**Volume per atom, formation energy and Young's modulus for a set of crystals of three elements**

Below are 8 crystals of three elements with their volume per atom, formation energy and Young's modulus. The values come from calculations with PBE+D3, run in CP2K 2026.2. The calculations do not give the mean atomic mass. The formula does.

| crystal | volume per atom (Å³) | formation energy (eV/atom) | mean atomic mass (u) | Young's modulus (GPa) |
|---|---|---|---|---|
| CsRbCl2 (R-3m) | 41.9 | −2.1531 | 72.32 | 16 |
| TeSO6 (R-3) | 10.1 | −0.4980 | 31.96 | 266 |
| CdHgI4 (P-4m2) | 42.0 | −0.7183 | 136.77 | 14 |
| HgPbSe2 (R3m) | 32.3 | −0.1948 | 141.43 | 12 |
| Zn2HgSe3 (Immm) | 20.6 | −0.3154 | 94.71 | 75 |
| Rb2IBr (P4/mmm) | 41.4 | −1.9152 | 94.44 | 18 |
| GeSn3C2 (Imm2) | 20.2 | 0.7856 | 75.46 | 135 |
| GeSeS (P3m1) | 21.6 | −0.2032 | 61.22 | 55 |

The Young's modulus is highest for TeSO6 (266 GPa) and lowest for HgPbSe2 (12 GPa). The volume per atom and the Young's modulus tend to move in opposite directions. A larger volume per atom mostly goes with a lower Young's modulus. Compare CsRbCl2 and HgPbSe2. CsRbCl2 has a larger volume per atom, 41.9 Å³ against 32.3 Å³. Yet its Young's modulus is higher, 16 GPa against 12 GPa.